This table covers 10 crystals of space group R3m. Its columns show the Debye temperature, elastic constant C13 and shear modulus. Each value is the result of a calculation with PET-MAD-S 1.6, done in UPET 0.3.1.

| crystal | elastic Debye temperature (K) | C13 (GPa) | shear modulus (GPa) |
|---|---|---|---|
| Ti4WC2N3 | 681 | 184 | 145 |
| VWPC | 481 | 177 | 105 |
| TiTa3C3 | 479 | 136 | 136 |
| Y2Sc4InN7 | 689 | 80 | 128 |
| AlInBiP | 220 | 34 | 23 |
| Al4Sb3As | 295 | 28 | 30 |
| HgZnTe2 | 169 | 28 | 18 |
| InAlSb2 | 222 | 26 | 23 |
| ZnCdTe2 | 189 | 26 | 18 |
| MgSnTeC | 241 | 18 | 21 |

The Debye temperature ranges from 169 K for HgZnTe2 up to 689 K for Y2Sc4InN7. Crystals with a higher shear modulus mostly have a higher Debye temperature as well. The rule is not strict, though.

Not every crystal fits. AlInBiP has a higher shear modulus than MgSnTeC, 23 GPa against 21 GPa. Yet its Debye temperature is lower, 220 K against 241 K. On average, the Debye temperature is 200 K for the 3 crystals that contain tellurium, and 438 K for the others.